Listed here are 9 crystals of space group I4_1/a together with their formation energy and lattice parameter a, each calculated with PBE+U in VASP.

| crystal | formation energy (eV/atom) | a (Å) |
|---|---|---|
| V2CdO4 | −2.244 | 6.313 |
| ZnNi2O4 | −1.244 | 5.938 |
| EuZnBr4 | −1.823 | 6.929 |
| BiVO4 | −2.140 | 5.189 |
| MgV2O4 | −2.727 | 6.096 |
| V2ZnO4 | −2.364 | 6.091 |
| V2HgO4 | −1.983 | 6.367 |
| La2V2O7 | −3.172 | 7.396 |
| ScFe2O4 | −2.218 | 5.539 |

ZnNi2O4 shows the highest formation energy, −1.244 eV/atom, whereas La2V2O7 shows the lowest, −3.172 eV/atom. For these crystals, knowing the lattice parameter a gives little indication of the formation energy. The formation energy increases monotonically in the series V2ZnO4 −2.364 eV/atom, V2CdO4 −2.244 eV/atom, V2HgO4 −1.983 eV/atom, in which one element descends through its group. For the 6 entries that contain vanadium, the formation energy averages −2.438 eV/atom. The remaining entries average −1.762 eV/atom.